In the table below are the maximum atomic spin moments of 10 crystals of space group P2_1/c. These values were not taken from elsewhere but calculated by us with r2SCAN in VASP 6.6.1. The geometries entering these calculations come from an earlier relaxation with PBE+U. No calculation stands behind the mean atomic mass, which we obtained from the formula of each crystal.

| crystal | max. spin moment of an atom (μB) | mean atomic mass (u) |
|---|---|---|
| LiFe3O2F6 | 4.17 | 26.71 |
| Y2FeCoO6 | 3.99 | 38.86 |
| Cr2Fe2Sb2O9 | 3.97 | 40.21 |
| Mg2FeAs2O8 | 3.68 | 29.41 |
| Cd2CoWO6 | 2.71 | 56.36 |
| CsCoAgF4 | 2.70 | 53.67 |
| NiAg3B2O6 | 1.74 | 41.66 |
| Ti2NiP2O10 | 1.70 | 25.09 |
| V2Ni2AgO8 | 1.68 | 35.01 |
| Ca2LuVO6 | 0.00 | 40.21 |

The largest maximum atomic spin moment in the table belongs to LiFe3O2F6 (4.17 μB), and the smallest to Ca2LuVO6 (0.00 μB). Within this set, the mean atomic mass does not follow the maximum atomic spin moment in any recognisable way.